### Density of states near the Fermi level, volume per atom and band gap of crystals that contain lead

This table holds calculated density of states near the Fermi level, volume per atom and band gap for 7 crystals that contain lead. The method is RPBE, the program SIESTA.

| crystal | DOS within 0.2 eV of the Fermi level (states/eV per atom) | volume per atom (Å³) | band gap (eV) |
|---|---|---|---|
| Ti3Pb (P6_3/mmc) | 1.3 | 19.34 | 0.000 |
| ZrRuPb2O6 (P4mm) | 0.3 | 14.04 | 0.000 |
| GePbC2 (R3m) | 0.3 | 19.06 | 0.000 |
| Si2Pb (P3m1) | 0.1 | 28.09 | 0.000 |
| Li2PbSbN (P4/mmm) | 0.7 | 19.36 | 0.000 |
| SiSnPbC (P3m1) | 0.3 | 23.68 | 0.000 |
| MgPb3 (P-6m2) | 0.5 | 31.58 | 0.000 |

The largest volume per atom in the table belongs to MgPb3, 31.58 Å³, the smallest to ZrRuPb2O6, 14.04 Å³. The volume per atom does not follow the density of states near the Fermi level in any clear way here.

Whether each of these crystals can actually be made is not shown by such calculations, and some are known only on paper.